For 8 crystals that contain vanadium, the minimum direct gaps were calculated with GLLB-SC using GPAW, and the results are collected in the following table. Structural relaxation had already been done with PBEsol, and the calculations use those structures. No calculation is needed for the mean atomic mass, which is given by the formula.

\begin{tabular}{lrr}
\hline
crystal & mean atomic mass (u) & minimum direct gap (eV) \\
\hline
VCu3Se4 (P-43m) & 70 & 1.80 \\
BiVO4 (I4\_1/amd) & 54 & 3.69 \\
TaNb2VO10 (Pm) & 41 & 3.24 \\
K2TaVO6 (Amm2) & 41 & 3.88 \\
V2ZnO6 (C2/m) & 29 & 3.57 \\
V2O5 (Pmmn) & 26 & 3.43 \\
MgV2O6 (C2/m) & 25 & 4.33 \\
Li3VO4 (Pmn2\_1) & 17 & 6.08 \\
\hline
\end{tabular}

Li3VO4 has the largest minimum direct gap in the table, 6.08 eV, and VCu3Se4 the smallest minimum direct gap, 1.80 eV. On the whole, a higher mean atomic mass goes with a smaller minimum direct gap in this table. An exception to the tendency is found in K2TaVO6 and V2O5, where the mean atomic mass is higher for K2TaVO6 (41 u versus 26 u) while the minimum direct gap of K2TaVO6 is larger (3.88 eV versus 3.43 eV).